Transverse speed of sound, electron mean free path at 300 K and shear modulus of crystals that contain iridium

This entry collects transverse speed of sound, electron mean free path at 300 K and shear modulus of 9 crystals that contain iridium. We calculated everything with r2SCAN, using the unnamed code.

\begin{tabular}{lrrrr}
\hline
crystal & structure & transverse speed of sound (km/s) & electron mean free path at 300 K (nm) & shear modulus (GPa) \\
\hline
AlIr & CsCl type & 2.836 & 122.57 & 109.22 \\
CuIr3 & P-6m2 & 2.591 & 3.85 & 129.97 \\
Nb3Ir & Pm-3n & 3.100 & 5.42 & 110.09 \\
NbIr3 & Cu3Au type & 3.421 & 20.23 & 219.45 \\
ZrIr3 & Cu3Au type & 3.036 & 11.21 & 165.26 \\
TaAlIr2 & P4/mmm & 2.933 & 18.38 & 144.75 \\
AlCuIr & P3m1 & 2.677 & 6.91 & 82.99 \\
Ir2Sb & antifluorite & 2.147 & 24.10 & 71.02 \\
TiAlIrW & F-43m & 2.569 & 2.43 & 83.83 \\
\hline
\end{tabular}

AlIr comes out with the longest electron mean free path at 300 K, 122.57 nm. The shortest electron mean free path at 300 K belongs to TiAlIrW, at 2.43 nm. Knowing the electron mean free path at 300 K here doesn't tell you much about the transverse speed of sound.